# Values of band gap and effective hole mass for crystals of space group R3

Each of the 10 crystals of space group R3 below is given with its band gap and effective hole mass. These were calculated with PBE in CP2K. Before these calculations, all crystal structures had been relaxed with PBEsol.

| crystal | band gap (eV) | hole mass (mₑ) |
|---|---|---|
| LaSc2GaO6 | 4.5 | 1.8 |
| Sc2Al5InO12 | 4.3 | 2.6 |
| Al3InO6 | 3.7 | 2.1 |
| B6PN5 | 3.7 | 1.4 |
| Mg2SiSnO6 | 3.7 | 2.2 |
| YAl2InO6 | 3.4 | 1.6 |
| ScAlGaInO6 | 3.3 | 1.6 |
| Y2AlGa3In2O12 | 2.7 | 2.0 |
| ScAlGaInS6 | 1.2 | 0.9 |
| ScAlGaInSe6 | 0.6 | 0.7 |

- At 2.6 mₑ, the effective hole mass of Sc2Al5InO12 is the largest here. The effective hole mass of ScAlGaInSe6, 0.7 mₑ, is the smallest.
- Most pairs of crystals follow one pattern. The one with the larger effective hole mass also has the larger band gap.
- Compare Y2AlGa3In2O12 and B6PN5. The effective hole mass is larger for Y2AlGa3In2O12 (2.0 mₑ) than for B6PN5 (1.4 mₑ). The band gap is smaller for Y2AlGa3In2O12 (2.7 eV) than for B6PN5 (3.7 eV).
- Mg2SiSnO6 and LaSc2GaO6 likewise do not follow the tendency. With 2.2 mₑ, the effective hole mass of Mg2SiSnO6 is larger than the 1.8 mₑ of LaSc2GaO6. Its band gap of 3.7 eV is nonetheless smaller than 4.5 eV.
- The table can be split by whether the crystals contain oxygen. The 7 that do have a mean effective hole mass of 2.0 mₑ. The others have a mean of 1.0 mₑ.
- The series ScAlGaInO6 1.6 mₑ, ScAlGaInS6 0.9 mₑ, ScAlGaInSe6 0.7 mₑ changes one element down a group. The effective hole mass decreases with every step.